# Density of states near the Fermi level and surface energy computed for a set of films that contain platinum

The table lists the density of states near the Fermi level and surface energy of 7 films that contain platinum, calculated with PBEsol in FLEUR MaX-R8.1.

```
crystal	crystal structure	film	DOS within 0.2 eV of the Fermi level (states/eV per atom)	surface energy (J/m²)
NiPtSiGe(110)	P4mm	9.4 Å	0.24	0.8
Pt2Si3(0001)	P6_3/mmc	18.0 Å	0.31	1.3
Cu4Pt(001)	Immm	19.5 Å	0.39	2.0
Sr2CdPt2(100)	Immm	9.1 Å	0.45	0.9
AlPt3(111)	Cu3Au type	4.5 Å	0.95	1.9
FeNi2Pt(110)	Pmmm	4.2 Å	1.05	2.1
PtRh(110)	P4/mmm	9.6 Å	1.85	2.6
```

A higher density of states near the Fermi level generally went together with a higher surface energy. Sr2CdPt2(100) was an exception when compared with Pt2Si3(0001). Its density of states near the Fermi level was higher, 0.45 states/eV per atom against 0.31 states/eV per atom, and yet its surface energy was lower, 0.9 J/m² against 1.3 J/m². PtRh(110) had the highest density of states near the Fermi level in the table (1.85 states/eV per atom), and NiPtSiGe(110) had the lowest density of states near the Fermi level (0.24 states/eV per atom).